Point defects in crystals that contain aluminium: change in volume per atom and distance to the site's neighbours

For 17 point defects in crystals that contain aluminium, we worked out the change in volume per atom and distance to the site's neighbours. The method was PET-OMat-S, and the program was UPET. The table shows the values.

```
crystal,crystal structure,defect,change in volume (%),mean distance to neighbours (Å)
Ti4AlCN2,P3m1,4.17% Mn,0.2,2.18
Al4In2As3P3,Cm,16.7% Si,1.0,2.52
Al2Ga2SnO8,C2/m,6.25% Cl,6.4,2.48
Zn2Al3Ni5,P4/mmm,10% Fe,0.2,2.51
Al6CoRh3Ru2,Pmmm,16.7% Fe,-0.7,2.57
GaAlAs2,R3m,"Be-doped, cell of 28 atoms",-2.1,2.30
AlCo2Rh,Pmmm,25% Ag,1.9,2.66
Al2FeIr,Heusler,25% Zn,1.8,2.58
AlGaIn3Sb5,Cm,"Si-doped, cell of 30 atoms",-1.3,2.66
Al3AsP2,P3m1,"Si-doped, cell of 24 atoms",0.2,2.44
Sc2Al,P6_3/mmc,8.33% In,0.8,3.14
Al2RuBiO6,R3,12.5% Mn,2.7,2.17
Al2GaAs2P,P3m1,"S-doped, cell of 24 atoms",-0.9,2.47
Al2GaN3,Cm,"Ge-doped, cell of 36 atoms",-0.4,1.90
ScAl3N4,Pm-3m,25% O,3.5,2.13
AlFeBi2O6,R3,"Cd-doped, cell of 40 atoms",-1.7,2.42
ScAl3O6,R3,"Ca-doped, cell of 40 atoms",1.4,2.30
```

For these crystals, the distance to the site's neighbours does not follow the change in volume per atom in any clear way. In the table, the distance to the site's neighbours ranges from 1.90 Å for Ge-doped Al2GaN3 to 3.14 Å for Sc2Al with 8.33% In. So Sc2Al with 8.33% In has the largest distance to the site's neighbours and Ge-doped Al2GaN3 the smallest distance to the site's neighbours. The 3 crystals that contain nitrogen have a mean distance to the site's neighbours of 2.07 Å. For the rest, the mean is 2.52 Å.